**Point defects in crystals that contain germanium compared by maximum atomic spin moment and maximum gap near the Fermi level**

The table below lists the maximum atomic spin moment and maximum gap near the Fermi level of 9 point defects in crystals that contain germanium, as calculated with PBEsol+D3(BJ) in GPAW. The structural parameters on which these values rest were obtained in an earlier relaxation with PBEsol.

```
crystal,crystal structure,defect,max. spin moment of an atom (μB),max. gap near the Fermi level (eV)
SiGe3O8,C2,"In-doped, cell of 48 atoms",0.1,3.399
Si2GeO6,C2,"Bi-doped, cell of 36 atoms",0.1,3.171
Si2GeN4,I-42d,"Ga-doped, cell of 28 atoms",0.0,3.031
GeC3O8,C2,"Sb-doped, cell of 24 atoms",0.2,2.428
SiGeN2O,P2_1,16.7% F,0.2,1.834
CaLi2GeSO3,Cm,"Sb-doped, cell of 32 atoms",0.2,1.808
GeO2,P3_121,"Ge vacancy, cell of 26 atoms",0.6,1.676
Si3GeO8,P2/m,6.25% P,0.3,1.377
GeSnO4,Cmmm,"N-doped, cell of 24 atoms",0.3,0.523
```

Of all entries, the maximum gap near the Fermi level is largest for In-doped SiGe3O8 and smallest for N-doped GeSnO4, the values being 3.399 eV and 0.523 eV respectively. Taken as a whole, the data suggest that a larger maximum atomic spin moment is usually accompanied by a smaller maximum gap near the Fermi level. The tendency does not hold for In-doped SiGe3O8 and Ga-doped Si2GeN4. With a maximum atomic spin moment of 0.1 μB, In-doped SiGe3O8 exceeds Ga-doped Si2GeN4 (0.0 μB) in this respect, but its maximum gap near the Fermi level of 3.399 eV is larger than that of Ga-doped Si2GeN4, which is 3.031 eV. Separating the 5 crystals that contain silicon from the others gives mean maximum gap near the Fermi level values of 2.562 eV and 1.609 eV respectively.